### Bulk modulus and density of crystals that contain gallium

For 14 crystals that contain gallium, the table gives the bulk modulus and density. These are calculated values, obtained with MACE-MPA-0+D3(BJ) in MACE. We include the mean atomic mass for reference. It comes from the chemical formula, not from the calculations.

```
crystal           structure  bulk modulus (GPa)  mean atomic mass (u)  density (g/cm³)
GaB3PN3                Pmm2                99.5                 21.89             3.02
GaIn3Te2SeS              Cm                26.1                 97.55             5.31
YGaO3                  P3m1                96.6                 41.33             5.46
AlGaSe3                 R32                76.2                 66.72             5.34
ScGaIn2As4             P3m1                57.2                 80.50             4.90
Al2Ga2Sb3P               Pm                62.6                 73.71             4.62
AlGaS3                 C2/m                84.4                 38.58             3.41
AlGa5As6                 Cm                76.6                 68.76             5.00
Ga3TeSe2                 Cm                34.0                 82.45             5.26
Al5Ga2InTe3Se5           Pm                28.4                 72.93             4.42
ScGaO3                 P3m1                87.0                 32.54             4.54
GaP             zinc blende                82.9                 50.35             4.14
GaInO3                  R-3               180.3                 46.51             6.81
Sc3AlGaN5              I4mm               211.5                 30.16             4.79
```

The bulk modulus is highest for Sc3AlGaN5, at 211.5 GPa, and lowest for GaIn3Te2SeS, at 26.1 GPa. Crystals with a higher mean atomic mass mostly have a lower bulk modulus. GaInO3 and ScGaO3 go against the tendency. Although the mean atomic mass of GaInO3 is higher (46.51 u versus 32.54 u), its bulk modulus is higher than that of ScGaO3 (180.3 GPa versus 87.0 GPa). Compare also ScGaIn2As4 with Al5Ga2InTe3Se5: with 80.50 u against 72.93 u, the mean atomic mass of ScGaIn2As4 is higher, and still the bulk modulus of ScGaIn2As4 is higher, at 57.2 GPa against 28.4 GPa for Al5Ga2InTe3Se5.